Using VASP at the r2SCAN level, we calculated the density, formation energy and mean nearest-neighbour distance of 13 crystals of space group Cm that contain selenium. The table summarizes the results. The column of mean atomic mass is derived from the formula alone.

```
crystal          density (g/cm³)  mean atomic mass (u)  formation energy (eV/atom)  mean nearest-neighbour distance (Å)
Ti5SeS3                     4.53                    46                      −1.363                               2.4845
MgTiSe3                     4.46                    62                      −1.243                               2.5186
Zn5SeS4                     4.40                    53                      −0.951                               2.3419
Na2HgSnSe3S                 4.82                    79                      −0.743                               2.6038
Cd4TeSe3                    5.56                   102                      −0.692                               2.6758
Zn3HgSe4                    6.07                    89                      −0.670                               2.4796
Zn5Te4Se                    5.57                    92                      −0.612                               2.5726
Pb6Te3Se2S                  7.95                   151                      −0.580                               3.0899
Sn2Pb4Te4SeS                7.23                   141                      −0.452                               2.9923
Cu4Hg2GePbSe2S6             6.11                    80                      −0.311                               2.3461
Bi3SbTe5Se                  7.01                   147                      −0.253                               3.0189
Ge2Sn2TeSe3                 5.73                    93                      −0.244                               2.7440
Sn2Sb2Te4Se                 5.92                   119                      −0.179                               2.8653
```

In most cases, the mean atomic mass is higher where the mean nearest-neighbour distance is larger. Ti5SeS3 departs from this trend: its mean nearest-neighbour distance of 2.4845 Å exceeds the 2.3461 Å of Cu4Hg2GePbSe2S6, yet its mean atomic mass of 46 u is lower than the 80 u of Cu4Hg2GePbSe2S6.